Given: the Young's modulus and bulk modulus of 17 crystals that contain vanadium, as calculated with PET-MAD-S 1.6 in UPET 0.3.1.

```
crystal,structure,Young's modulus (GPa),bulk modulus (GPa)
VMoN2,Pnnm,476.6,294
Ti2VMoN4,Cm,366.5,285
VMoN2,Imm2,449.3,278
V6CN5,P2/m,322.8,276
ScVN2,R-3m,401.8,256
Ta5VC6,P-3m1,379.3,250
Zr2HfV2N5,R-3m,347.5,247
TiV3Rh12,Im-3m,341.4,233
VGaC2,R3m,174.2,168
TaVSi2,Pmmm,210.4,162
Ti2VWSi8,C222,314.7,160
VWGe4,C2/m,309.7,156
Ti2NbVSi8,C222,298.5,148
Nb7V,I4/mmm,40.2,118
V2Cd2O7,C2/m,79.7,94
TaVS5,P-1,117.6,60
VGaSb4Se10,Cm,27.5,16
```

The bulk modulus ranges from 16 GPa for VGaSb4Se10 to 294 GPa for VMoN2 (Pnnm). Crystals with a higher bulk modulus mostly have a higher Young's modulus. VGaC2 breaks this tendency: its bulk modulus is higher than that of VWGe4 (168 GPa against 156 GPa), yet its Young's modulus is lower (174.2 GPa against 309.7 GPa). The tendency fails for Ti2VMoN4 and ScVN2 too. With 285 GPa against 256 GPa, the bulk modulus of Ti2VMoN4 is higher, yet its Young's modulus, 366.5 GPa, is lower than the 401.8 GPa found for ScVN2. For the 6 crystals that contain nitrogen, the mean bulk modulus is 273 GPa. For the rest it is 142 GPa.